Maximum zone-centre phonon frequency without LO shift and mean nearest-neighbour distance for a set of crystals of space group Fmmm

The table below lists the maximum zone-centre phonon frequency without LO shift and mean nearest-neighbour distance of 13 crystals of space group Fmmm, calculated with PET-MAD-S 1.6 in UPET.

| crystal | max. phonon at Γ, no LO shift (cm⁻¹) | mean nearest-neighbour distance (Å) |
|---|---|---|
| Ti4Si3C | 458.1 | 2.50 |
| Ti8Si7Ge | 399.6 | 2.61 |
| CaSbCl | 257.6 | 2.83 |
| V2F | 544.7 | 1.91 |
| TaMo6 | 214.2 | 2.73 |
| WMo6 | 216.3 | 2.74 |
| AlGaCu | 312.4 | 2.53 |
| GaInTeSe | 259.3 | 2.70 |
| Al2TeS | 463.7 | 2.57 |
| W2MoSi6 | 442.3 | 2.58 |
| TiW4 | 215.8 | 2.74 |
| Nb2F | 494.1 | 2.07 |
| Ta2Mo | 176.2 | 2.75 |

- Of the crystals in the table, CaSbCl has the largest mean nearest-neighbour distance (2.83 Å) and V2F the smallest (1.91 Å).
- On the whole, the mean nearest-neighbour distance is smaller where the maximum zone-centre phonon frequency without LO shift is higher, though the tendency is not strict.
- Comparing CaSbCl with TaMo6 gives a counterexample. The maximum zone-centre phonon frequency without LO shift is higher for CaSbCl (257.6 cm⁻¹ against 214.2 cm⁻¹), while the mean nearest-neighbour distance is larger (2.83 Å against 2.73 Å).